# Table of Young's modulus and minimum optical phonon frequency for crystals of space group P-4m2

The table below lists the Young's modulus and minimum optical phonon frequency of 12 crystals of space group P-4m2, calculated with PBE in VASP 6.6.1.

```
crystal,Young's modulus (GPa),min. optical phonon at Γ (cm⁻¹)
AlBN2,433.05,426
GaAlN2,276.44,250
NbSiC2,130.05,195
Si7Ge,148.16,106
Si3Sn,115.16,97
Al2Ga3InN6,238.45,92
GaAlAs2,99.79,86
Al2GaInP4,108.19,71
Cd2SeS,43.93,47
In2SbAs,55.35,44
Al2GaInSb4,65.61,41
HgCdSe2,37.81,28
```

- Where the minimum optical phonon frequency is higher, the Young's modulus is mostly higher as well.
- NbSiC2 goes against this trend. Its minimum optical phonon frequency is higher than that of Al2Ga3InN6, 195 cm⁻¹ against 92 cm⁻¹. Yet its Young's modulus is lower, 130.05 GPa against 238.45 GPa.
- For the 3 crystals in the table that contain nitrogen, the mean minimum optical phonon frequency comes to 256 cm⁻¹. The remaining crystals have a mean of 79 cm⁻¹.